## Electron affinity and minimum direct gap of films that contain oxygen from calculation

For 8 films that contain oxygen, the electron affinity and minimum direct gap were calculated with PBE+D3(BJ) using Quantum ESPRESSO and are given below. The crystal structures were relaxed beforehand with PBE.

```
crystal        crystal structure    film  electron affinity (eV)  minimum direct gap (eV)
GeSnO4(100)               Pmn2_1   9.3 Å                     6.3                      0.4
GeO2(001)               P4_12_12   9.1 Å                     6.1                      1.9
MgZnO2(11-20)               P3m1   4.9 Å                     3.5                      2.2
Bi2SeO2(101)              I4/mmm  11.2 Å                     3.2                      1.5
Sr2CuO3(010)                Immm   8.0 Å                     3.0                      0.6
LaClO(100)                P4/nmm   4.1 Å                     2.2                      4.8
Al2O3(0001)                 R-3c   8.7 Å                     1.8                      4.7
MgO(001)               rock salt   8.5 Å                     1.7                      3.5
```

In this set, GeSnO4(100) has the smallest minimum direct gap, 0.4 eV, and LaClO(100) the largest, 4.8 eV. In general, the electron affinity is smaller where the minimum direct gap is larger.

GeO2(001) and Sr2CuO3(010) run against this tendency. The minimum direct gap is 1.9 eV for GeO2(001) and 0.6 eV for Sr2CuO3(010), but the electron affinity of GeO2(001), 6.1 eV, is larger than that of Sr2CuO3(010), 3.0 eV. The comparison of LaClO(100) with MgO(001) likewise departs from the trend: with a larger minimum direct gap of 4.8 eV against 3.5 eV, LaClO(100) still has a larger electron affinity, 2.2 eV compared with 1.7 eV.